Using r2SCAN+D4 in the unnamed code, we calculated the density, band gap and mean nearest-neighbour distance of 15 crystals of two elements, and the results are listed below. Mean atomic mass needs no calculation of the crystal. It is fixed by the formula.

```json
[
  {"crystal": "In2Au (antifluorite)", "mean atomic mass (u)": 142.20, "density (g/cm³)": 10.1, "band gap (eV)": 0.00, "mean nearest-neighbour distance (Å)": 2.83},
  {"crystal": "Bi2S3 (R-3m)", "mean atomic mass (u)": 102.83, "density (g/cm³)": 6.5, "band gap (eV)": 1.06, "mean nearest-neighbour distance (Å)": 2.77},
  {"crystal": "SrSi2 (P4_332)", "mean atomic mass (u)": 47.93, "density (g/cm³)": 3.5, "band gap (eV)": 0.00, "mean nearest-neighbour distance (Å)": 2.67},
  {"crystal": "Ag2S (P4_32_12)", "mean atomic mass (u)": 82.60, "density (g/cm³)": 6.9, "band gap (eV)": 0.19, "mean nearest-neighbour distance (Å)": 2.52},
  {"crystal": "Al3Cu2 (P-3m1)", "mean atomic mass (u)": 41.61, "density (g/cm³)": 4.8, "band gap (eV)": 0.00, "mean nearest-neighbour distance (Å)": 2.45},
  {"crystal": "LaH2 (fluorite)", "mean atomic mass (u)": 46.98, "density (g/cm³)": 5.2, "band gap (eV)": 0.00, "mean nearest-neighbour distance (Å)": 2.44},
  {"crystal": "Ca3N2 (R-3c)", "mean atomic mass (u)": 29.65, "density (g/cm³)": 2.7, "band gap (eV)": 1.24, "mean nearest-neighbour distance (Å)": 2.40},
  {"crystal": "B2Te5 (I4/m)", "mean atomic mass (u)": 94.23, "density (g/cm³)": 5.9, "band gap (eV)": 0.89, "mean nearest-neighbour distance (Å)": 2.39},
  {"crystal": "CaH2 (Pnma)", "mean atomic mass (u)": 14.03, "density (g/cm³)": 2.0, "band gap (eV)": 3.52, "mean nearest-neighbour distance (Å)": 2.28},
  {"crystal": "Cu2S (P4_32_12)", "mean atomic mass (u)": 53.05, "density (g/cm³)": 6.1, "band gap (eV)": 0.93, "mean nearest-neighbour distance (Å)": 2.27},
  {"crystal": "Mg3N2 (R-3c)", "mean atomic mass (u)": 20.19, "density (g/cm³)": 2.8, "band gap (eV)": 1.87, "mean nearest-neighbour distance (Å)": 2.08},
  {"crystal": "ZnF2 (Pbcn)", "mean atomic mass (u)": 34.46, "density (g/cm³)": 5.1, "band gap (eV)": 4.44, "mean nearest-neighbour distance (Å)": 1.99},
  {"crystal": "Cu2O (Pn-3m)", "mean atomic mass (u)": 47.70, "density (g/cm³)": 6.3, "band gap (eV)": 0.82, "mean nearest-neighbour distance (Å)": 1.83},
  {"crystal": "LaN2 (I4/mmm)", "mean atomic mass (u)": 55.64, "density (g/cm³)": 6.4, "band gap (eV)": 0.00, "mean nearest-neighbour distance (Å)": 1.69},
  {"crystal": "SiO2 (P4_12_12)", "mean atomic mass (u)": 20.03, "density (g/cm³)": 2.4, "band gap (eV)": 6.43, "mean nearest-neighbour distance (Å)": 1.61}
]
```

For density, the extremes are In2Au (10.1 g/cm³), with the highest value, and CaH2 (2.0 g/cm³), with the lowest value. A higher mean atomic mass mostly comes with a higher density in this table, though not in every case. Exceptions exist. For SrSi2, the mean atomic mass is 47.93 u and the density 3.5 g/cm³, for LaH2 they are 46.98 u and 5.2 g/cm³, so the mean atomic mass of SrSi2 is higher while its density is lower. SrSi2 is the less dense of the two even though its atoms are heavier. The reason is space: each atom takes up 23.069 Å³, against 14.917 Å³ in LaH2. Since density is mean atomic mass over volume per atom, the extra room more than cancels the extra mass.